**Table of mean nearest-neighbour distance, minimum optical phonon frequency and maximum zone-centre phonon frequency without LO shift for crystals of space group P-3m1**

Mean nearest-neighbour distance, minimum optical phonon frequency and maximum zone-centre phonon frequency without LO shift were calculated for 15 crystals of space group P-3m1 with PET-OMat-S in UPET 0.3.1 and are collected below.

| crystal | mean nearest-neighbour distance (Å) | min. optical phonon at Γ (cm⁻¹) | max. phonon at Γ, no LO shift (cm⁻¹) |
|---|---|---|---|
| CaMg2P2 | 2.664 | 158 | 317 |
| NiMoP2 | 2.338 | 153 | 367 |
| AlGa2Co2 | 2.430 | 147 | 365 |
| NbMnSb2 | 2.717 | 138 | 214 |
| Mg2ZnN2 | 2.141 | 82 | 516 |
| Mn3In2Co6Sb | 2.561 | 79 | 245 |
| TaV5Si2C4 | 2.142 | 76 | 649 |
| PdPt2 | 2.787 | 62 | 184 |
| LuMn2Sb2 | 2.778 | 60 | 193 |
| Fe3Co4Ni2Ge3 | 2.467 | 57 | 238 |
| HgPd2Se3 | 2.566 | 51 | 234 |
| In3Ag2 | 2.884 | 48 | 145 |
| ZnPb2SeS2 | 2.837 | −53 | 231 |
| InCuB2C2 | 1.953 | −97 | 1026 |
| NbCrRu4N6 | 2.096 | −207 | 584 |

Of all entries, In3Ag2 has the largest mean nearest-neighbour distance and InCuB2C2 the smallest (2.884 Å and 1.953 Å). Where the mean nearest-neighbour distance is larger, the maximum zone-centre phonon frequency without LO shift is mostly lower.

CaMg2P2 vs Fe3Co4Ni2Ge3: the mean nearest-neighbour distance of CaMg2P2 is larger (2.664 Å vs 2.467 Å), its maximum zone-centre phonon frequency without LO shift higher (317 cm⁻¹ vs 238 cm⁻¹). Contrary to the trend. ZnPb2SeS2 and LuMn2Sb2 also go against the trend: ZnPb2SeS2 has the larger mean nearest-neighbour distance (2.837 Å vs. 2.778 Å), but its maximum zone-centre phonon frequency without LO shift is higher (231 cm⁻¹ vs. 193 cm⁻¹).

Convention for the table: imaginary phonon frequencies are given with a negative sign. Their presence indicates that the structure is not stable in this form.